Here we collect effective hole mass and minimum direct gap of 7 crystals that contain carbon, each value calculated with TASK using VASP. Before these calculations, another method, HSE06+D3, relaxes the crystal structures.

```json
[
  {"crystal": "H4CN2O", "structure": "P-42_1m", "hole mass (mₑ)": 5.6, "minimum direct gap (eV)": 7.28},
  {"crystal": "CSO", "structure": "R3m", "hole mass (mₑ)": 5.1, "minimum direct gap (eV)": 6.14},
  {"crystal": "CO2", "structure": "Cmce", "hole mass (mₑ)": 3.6, "minimum direct gap (eV)": 9.51},
  {"crystal": "SeCO", "structure": "R3m", "hole mass (mₑ)": 3.4, "minimum direct gap (eV)": 5.39},
  {"crystal": "H4CN2O", "structure": "Pnma", "hole mass (mₑ)": 2.8, "minimum direct gap (eV)": 6.89},
  {"crystal": "H4CSN2", "structure": "Pmc2_1", "hole mass (mₑ)": 1.9, "minimum direct gap (eV)": 4.53},
  {"crystal": "Te2C", "structure": "P4_2/mnm", "hole mass (mₑ)": 0.8, "minimum direct gap (eV)": 2.35}
]
```

H4CN2O (P-42_1m) has the largest effective hole mass in the table, at 5.6 mₑ, and Te2C the smallest, at 0.8 mₑ. The minimum direct gap and the effective hole mass tend to rise together here: a larger minimum direct gap usually comes with a larger effective hole mass. Compare CO2 with H4CN2O (P-42_1m): the minimum direct gap of CO2 is larger (9.51 eV against 7.28 eV), and still its effective hole mass is smaller, at 3.6 mₑ against 5.6 mₑ.